Effective electron mass, formation energy and minimum direct gap for a set of crystals of space group P4/mmm that contain oxygen

The table below lists the effective electron mass, formation energy and minimum direct gap of 7 crystals of space group P4/mmm that contain oxygen, calculated with PBE in VASP 6.6.1.

| crystal | electron mass (mₑ) | formation energy (eV/atom) | minimum direct gap (eV) |
|---|---|---|---|
| Cs6IBrO2 | 0.33 | −1.27 | 0.3 |
| BaPbO2 | 0.20 | −1.74 | 0.8 |
| K2TaSbO6 | 0.21 | −2.09 | 1.1 |
| Sc2HfPbO6 | 0.40 | −2.47 | 1.0 |
| Ba3Ti2SnO9 | 0.66 | −2.77 | 2.0 |
| Ba3Zr2SnO9 | 0.43 | −2.93 | 2.6 |
| La2YAlO6 | 0.77 | −3.10 | 1.9 |

The highest formation energy in the table belongs to Cs6IBrO2 and the lowest formation energy to La2YAlO6. If you compare the formation energy and the minimum direct gap column, you will see that a higher formation energy mostly goes with a smaller minimum direct gap. One exception is K2TaSbO6, whose formation energy of −2.09 eV/atom is higher than the −2.47 eV/atom of Sc2HfPbO6, whilst its minimum direct gap, 1.1 eV, is larger than 1.0 eV.